### Calculated electron–phonon coupling constant, formation energy and c-axis phonon-limited resistivity at 300 K of crystals of space group P6/mmm

For 12 crystals of space group P6/mmm, the table lists the electron–phonon coupling constant, formation energy and c-axis phonon-limited resistivity at 300 K as computed with r2SCAN. I ran all calculations in the unnamed code.

```
crystal   electron–phonon coupling λ  formation energy (eV/atom)  c-axis phonon-limited resistivity at 300 K (μΩ cm)
Ni3AuSn2                       0.168                       -0.08                                                 5.6
YCu5                           0.252                       -0.20                                                 5.6
YPt6B2                         0.227                       -0.77                                                 6.8
CaPt6B2                        0.202                       -0.65                                                 6.9
SrPt6B2                        0.193                       -0.62                                                 7.1
TiB2                           0.126                       -1.12                                                 8.1
LaCu5                          0.504                       -0.14                                                14.9
BaAu5                          0.737                       -0.49                                                16.6
LaRh3B2                        0.882                       -0.72                                                16.7
LaZn5                          0.546                       -0.34                                                22.4
LaCu2                          0.458                       -0.20                                                28.2
Ta4Al3                         0.840                       -0.26                                                44.1
```

Within this table, the electron–phonon coupling constant and the formation energy appear to be unrelated. In terms of formation energy, Ni3AuSn2 (-0.08 eV/atom) and TiB2 (-1.12 eV/atom) mark the two ends of the set. The mean formation energy is -0.78 eV/atom for the 5 crystals that contain boron and -0.24 eV/atom for those that do not.